**Films with (0001) faces that contain oxygen compared by electron affinity and band gap**

The table lists electron affinity and band gap for 9 films with (0001) faces that contain oxygen. All values were calculated with r2SCAN in VASP 6.6.1.

```
crystal       crystal structure    film  electron affinity (eV)  band gap (eV)
Y2O3(0001)                P-3m1  11.6 Å                    1.83           4.78
MgSiO3(0001)                R-3  13.7 Å                    0.62           4.57
La2O3(0001)               P-3m1   5.9 Å                    1.39           4.41
Sc2O3(0001)               P-3m1  16.7 Å                    3.06           4.16
MgTiO3(0001)                R-3   9.2 Å                    1.91           4.13
Ga2O3(0001)                R-3c   9.0 Å                    3.53           3.50
ScInO3(0001)                R-3   9.6 Å                    3.07           3.47
ZnSnO3(0001)                R-3  18.7 Å                    4.65           2.39
In2O3(0001)                R-3c   9.8 Å                    4.62           1.92
```

Y2O3(0001) has the largest band gap in the table: 4.78 eV. In2O3(0001) has the smallest: 1.92 eV. The trend is negative. A larger band gap usually comes with a smaller electron affinity. Not every pair fits. For Y2O3(0001), the band gap is 4.78 eV, larger than the 4.57 eV of MgSiO3(0001). Its electron affinity of 1.83 eV is larger than the 0.62 eV of MgSiO3(0001).